Table of basal-plane phonon-limited electron mobility at 300 K and bulk modulus for crystals of space group R3m that contain phosphorus

This log entry collects the basal-plane phonon-limited electron mobility at 300 K and bulk modulus of 7 crystals of space group R3m that contain phosphorus, calculated at the PBEsol level in Quantum ESPRESSO. For the mobility, the bands were fitted to HSE06 in VASP, and the electron–phonon couplings come from a GGA in Quantum ESPRESSO.

| crystal | basal-plane phonon-limited electron mobility at 300 K (cm²/(V s)) | bulk modulus (GPa) |
|---|---|---|
| GaInP2 | 2394.68 | 74.0 |
| AlInP2 | 278.53 | 75.9 |
| InBSbP | 260.36 | 77.0 |
| GaAlP2 | 282.34 | 85.7 |
| AlBP2 | 392.82 | 108.2 |
| GaBP2 | 451.30 | 111.8 |
| B2SbP | 554.14 | 128.9 |

Plotted against each other, basal-plane phonon-limited electron mobility at 300 K and bulk modulus scatter without a clear trend in this set.